## Computed volume per atom, shear modulus and minimum optical phonon frequency for crystals of space group Cmm2

Calculations with SevenNet-l3i5 in SevenNet were carried out for 11 crystals of space group Cmm2. The resulting volume per atom, shear modulus and minimum optical phonon frequency are summarized in the table.

| crystal | volume per atom (Å³) | shear modulus (GPa) | min. optical phonon at Γ (cm⁻¹) |
|---|---|---|---|
| MnFe2CoB2 | 8.9 | 102.16 | 82.7 |
| Si2GeSnO8 | 9.5 | 136.43 | 177.7 |
| SiGeSn2O8 | 10.6 | 112.75 | 146.0 |
| Hf2SiGeO8 | 10.7 | 116.17 | 108.7 |
| NbIr2RuO8 | 11.2 | 70.64 | 108.2 |
| MnFe2Co8Ni | 11.3 | 84.41 | 100.3 |
| Hf2TaWO8 | 12.6 | 76.39 | 65.6 |
| Ba3Ti2SnO9 | 13.8 | 81.01 | 76.1 |
| Nb2WMo3 | 16.6 | 43.99 | 40.3 |
| Si2Ge3Sn2C | 22.0 | 25.41 | 54.3 |
| ZrAg2PbTe4 | 36.3 | 3.45 | 27.5 |

In most cases, the shear modulus is higher where the minimum optical phonon frequency is higher. The tendency does not hold for NbIr2RuO8 and MnFe2CoB2. With a minimum optical phonon frequency of 108.2 cm⁻¹, NbIr2RuO8 exceeds MnFe2CoB2 (82.7 cm⁻¹), but its shear modulus, 70.64 GPa, is lower than that of MnFe2CoB2, 102.16 GPa. Values of the shear modulus range from 3.45 GPa for ZrAg2PbTe4 to 136.43 GPa for Si2GeSnO8. The 6 crystals that contain oxygen have a mean shear modulus of 98.90 GPa, compared with 51.88 GPa for the remaining crystals. Calculations of this kind do not show whether all of these crystals can be made, and some of them exist only on paper.